We calculated the density and band gap of 12 crystals of three elements with r2SCAN in GPAW 26.7.0. The table collects the results.

| crystal | structure | density (g/cm³) | band gap (eV) |
|---|---|---|---|
| SiP2C | P2_1 | 2.92 | 0.000 |
| Cu3AsSe4 | I-42m | 5.61 | 0.000 |
| ScAlAg2 | Heusler | 6.75 | 0.000 |
| Ti3BeGa2 | P-3m1 | 5.51 | 0.000 |
| TaNbC2 | P-6 | 10.14 | 0.000 |
| Ta3NbC4 | Pm-3m | 12.72 | 0.000 |
| Sr2HgN2 | I4/mmm | 6.59 | 0.473 |
| Y3C2I | P-3m1 | 5.51 | 0.636 |
| In4AsP3 | P-43m | 4.95 | 0.779 |
| CsGeBr3 | R3m | 4.07 | 1.477 |
| YVO4 | I4_1/amd | 4.25 | 3.334 |
| Si2N2O | Cmc2_1 | 2.78 | 5.681 |

The density ranges from 2.78 g/cm³ for Si2N2O to 12.72 g/cm³ for Ta3NbC4. The crystals with a larger band gap mostly have a lower density. Against this tendency, Y3C2I has a larger band gap than SiP2C (0.636 eV and 0.000 eV) and still a higher density (5.51 g/cm³ and 2.92 g/cm³). Sr2HgN2 is a further exception: its band gap is larger than that of Ti3BeGa2 (0.473 eV vs. 0.000 eV), yet its density is higher than that of Ti3BeGa2 (6.59 g/cm³ vs. 5.51 g/cm³). The mean density is 7.82 g/cm³ for the 4 crystals that contain carbon and 5.06 g/cm³ for the others.